## Table of volume per atom and density for crystals of space group Pnma

Using the unnamed code with PBE, volume per atom and density were computed for 10 crystals of space group Pnma, and these values make up the table below. Keep in mind that the mean atomic mass follows from the formula alone.

```json
[
  {"crystal": "Nb", "volume per atom (Å³)": 18.4, "mean atomic mass (u)": 93, "density (g/cm³)": 8.4},
  {"crystal": "ZrGe", "volume per atom (Å³)": 19.0, "mean atomic mass (u)": 82, "density (g/cm³)": 7.2},
  {"crystal": "SbC", "volume per atom (Å³)": 15.9, "mean atomic mass (u)": 67, "density (g/cm³)": 7.0},
  {"crystal": "GeSe", "volume per atom (Å³)": 24.6, "mean atomic mass (u)": 76, "density (g/cm³)": 5.1},
  {"crystal": "BaH", "volume per atom (Å³)": 24.5, "mean atomic mass (u)": 69, "density (g/cm³)": 4.7},
  {"crystal": "CdSe", "volume per atom (Å³)": 34.4, "mean atomic mass (u)": 96, "density (g/cm³)": 4.6},
  {"crystal": "BaZrS3", "volume per atom (Å³)": 25.3, "mean atomic mass (u)": 65, "density (g/cm³)": 4.3},
  {"crystal": "PN", "volume per atom (Å³)": 8.9, "mean atomic mass (u)": 22, "density (g/cm³)": 4.2},
  {"crystal": "SiO", "volume per atom (Å³)": 11.9, "mean atomic mass (u)": 22, "density (g/cm³)": 3.1},
  {"crystal": "Al", "volume per atom (Å³)": 17.9, "mean atomic mass (u)": 27, "density (g/cm³)": 2.5}
]
```

Next, set mean atomic mass against volume per atom. On the whole, the crystals with a higher mean atomic mass are those with a larger volume per atom. Compare Nb with BaZrS3. With 93 u against 65 u, Nb has the higher mean atomic mass, and still its volume per atom is smaller: 18.4 Å³ against 25.3 Å³. At the top of the range stands CdSe, with a volume per atom of 34.4 Å³. At the bottom stands PN, with 8.9 Å³.